**Computed mean nearest-neighbour distance, minimum optical phonon frequency, formation energy and maximum zone-centre phonon frequency without LO shift for a set of crystals that contain arsenic**

All entries in the table below, the mean nearest-neighbour distance, minimum optical phonon frequency, formation energy and maximum zone-centre phonon frequency without LO shift of 14 crystals that contain arsenic, are results of calculations with SevenNet-l3i5 performed in SevenNet 0.13.0.

| crystal | structure | mean nearest-neighbour distance (Å) | min. optical phonon at Γ (cm⁻¹) | formation energy (eV/atom) | max. phonon at Γ, no LO shift (cm⁻¹) |
|---|---|---|---|---|---|
| BaAlAsO3F2 | P-62c | 1.9895 | -114.58 | -2.49 | 669 |
| Cu6AsPO8 | P23 | 1.8369 | -98.14 | -0.82 | 904 |
| Sc2GaAs2P | P-6m2 | 2.4961 | -43.77 | -0.59 | 385 |
| Mg3AsP | Pmm2 | 2.6186 | 105.05 | -0.58 | 313 |
| Al4As3P | Pmm2 | 2.4291 | 84.50 | -0.54 | 407 |
| Al3AgAs2Se2 | P-4m2 | 2.4898 | 28.25 | -0.54 | 374 |
| Co2AsP | Pmn2_1 | 2.2709 | 124.06 | -0.47 | 346 |
| CsSrFe4As4 | C2/m | 2.5260 | 53.88 | -0.39 | 280 |
| KCuAs | P6_3/mmc | 2.7596 | 38.44 | -0.23 | 194 |
| ZnSnAsP | I2_12_12_1 | 2.4680 | 69.41 | -0.21 | 297 |
| In5SbAs4 | Cm | 2.6992 | 37.13 | -0.20 | 200 |
| TaMoAsC | P3m1 | 2.3061 | 94.30 | -0.18 | 610 |
| Ga4Sb3As | Amm2 | 2.5801 | 43.81 | -0.17 | 196 |
| MnCu7As4 | Amm2 | 2.5014 | 43.74 | 0.00 | 221 |

- The maximum zone-centre phonon frequency without LO shift spans a range from 194 cm⁻¹ for KCuAs to 904 cm⁻¹ for Cu6AsPO8.
- Crystals with a higher maximum zone-centre phonon frequency without LO shift mostly show a smaller mean nearest-neighbour distance, even if a few do not follow this pattern.
- The tendency breaks down for Mg3AsP and MnCu7As4: Mg3AsP has the higher maximum zone-centre phonon frequency without LO shift of the two (313 cm⁻¹ against 221 cm⁻¹), yet its mean nearest-neighbour distance (2.6186 Å) is larger than that of MnCu7As4 (2.5014 Å).
- Another case is Sc2GaAs2P compared with Co2AsP. Although Sc2GaAs2P has a higher maximum zone-centre phonon frequency without LO shift (385 cm⁻¹ versus 346 cm⁻¹), its mean nearest-neighbour distance (2.4961 Å) is larger than that of Co2AsP (2.2709 Å).

In phonon tables of this kind, a negative frequency should be read as an imaginary one, which tells us that the structure is not stable in this form.